**Net spin moment per atom and density of states near the Fermi level for crystals of three elements**

We calculated the net spin moment per atom and density of states near the Fermi level of 12 crystals of three elements at the AM05 level with SIESTA. The values are listed in the table below. Prior to these calculations, the geometries were optimised with PBEsol.

```json
[
  {"crystal": "Fe3Ni2Pt (Cmmm)", "net moment per atom (μB)": 1.61, "DOS within 0.2 eV of the Fermi level (states/eV per atom)": 0.62},
  {"crystal": "Co2NiCu (R3m)", "net moment per atom (μB)": 0.90, "DOS within 0.2 eV of the Fermi level (states/eV per atom)": 0.88},
  {"crystal": "MnFeTe2 (P-3m1)", "net moment per atom (μB)": 1.21, "DOS within 0.2 eV of the Fermi level (states/eV per atom)": 0.56},
  {"crystal": "Co2NiPt (I4/mmm)", "net moment per atom (μB)": 1.12, "DOS within 0.2 eV of the Fermi level (states/eV per atom)": 1.14},
  {"crystal": "Mn5Ni2Pt3 (P4/mmm)", "net moment per atom (μB)": 2.13, "DOS within 0.2 eV of the Fermi level (states/eV per atom)": 0.65},
  {"crystal": "ScMn2Sb2 (P-3m1)", "net moment per atom (μB)": 0.00, "DOS within 0.2 eV of the Fermi level (states/eV per atom)": 0.80},
  {"crystal": "Co3Rh3W2 (Amm2)", "net moment per atom (μB)": 0.10, "DOS within 0.2 eV of the Fermi level (states/eV per atom)": 0.82},
  {"crystal": "MnCo3Ni (R3m)", "net moment per atom (μB)": 0.79, "DOS within 0.2 eV of the Fermi level (states/eV per atom)": 1.38},
  {"crystal": "KFe2As2 (I4/mmm)", "net moment per atom (μB)": 0.29, "DOS within 0.2 eV of the Fermi level (states/eV per atom)": 0.87},
  {"crystal": "Mn5FeSn2 (Amm2)", "net moment per atom (μB)": 1.22, "DOS within 0.2 eV of the Fermi level (states/eV per atom)": 0.88},
  {"crystal": "Co3NiPt (P3m1)", "net moment per atom (μB)": 1.26, "DOS within 0.2 eV of the Fermi level (states/eV per atom)": 0.94},
  {"crystal": "TiOF (R-3m)", "net moment per atom (μB)": 0.33, "DOS within 0.2 eV of the Fermi level (states/eV per atom)": 0.74}
]
```

The density of states near the Fermi level ranges from 0.56 states/eV per atom for MnFeTe2 to 1.38 states/eV per atom for MnCo3Ni. For the crystals considered here, knowing the density of states near the Fermi level gives little indication of the net spin moment per atom.